# Table of refractive index and Debye temperature for crystals that contain niobium

The table lists the refractive index and Debye temperature of 6 crystals that contain niobium, calculated with PBEsol in Quantum ESPRESSO.

```
crystal                long-wavelength refractive index  elastic Debye temperature (K)
NbRuBi (half-Heusler)                             4.998                          265.1
NbCu3Se4 (P-43m)                                  2.839                          249.7
NaNbO3 (R3c)                                      2.323                          494.4
Ba2ScNbO6 (Fm-3m)                                 2.292                          553.0
CsNbO3 (P4mm)                                     2.077                          312.7
Li2NbAgS4 (P-42m)                                 1.935                          197.3
```

Knowing the Debye temperature of a crystal in this table says little about its refractive index. The Debye temperature is highest for Ba2ScNbO6 (553.0 K) and lowest for Li2NbAgS4 (197.3 K).